Screening of crystals that contain tantalum: density of states near the Fermi level, mean nearest-neighbour distance, density and formation energy

This table reports calculated density of states near the Fermi level, mean nearest-neighbour distance, density and formation energy for 7 crystals that contain tantalum. All values come from r2SCAN calculations performed in VASP.

```
crystal               DOS within 0.2 eV of the Fermi level (states/eV per atom)  mean nearest-neighbour distance (Å)  density (g/cm³)  formation energy (eV/atom)
Ti2TaNbN4 (R3m)                                                             0.4                                2.143              8.7                      -1.534
Ta2NbMoC2 (P3m1)                                                            0.3                                2.167             11.7                      -0.560
TaWMo2As4 (Pmm2)                                                            0.5                                2.560             10.8                      -0.256
TaNbRu6 (P4/mmm)                                                            1.1                                2.738             12.6                      -0.176
TaZn3 (Cu3Au type)                                                          0.3                                2.751             10.6                      -0.097
TaCo6W (P4/mmm)                                                             0.9                                2.510             13.0                       0.027
Ta2Ni (antifluorite)                                                        1.2                                2.562             13.5                       0.363
```

With a formation energy of 0.363 eV/atom, Ta2Ni stands at the top of the set. Ti2TaNbN4 stands at the bottom, with -1.534 eV/atom. On the whole, a higher formation energy is accompanied by a higher density. One departure from the trend concerns TaZn3 and Ta2NbMoC2. With -0.097 eV/atom against -0.560 eV/atom, TaZn3 has the higher formation energy, but its density (10.6 g/cm³) is lower than that of Ta2NbMoC2 (11.7 g/cm³). The mean formation energy is -0.757 eV/atom for the 3 entries that contain niobium and 0.009 eV/atom for all other entries.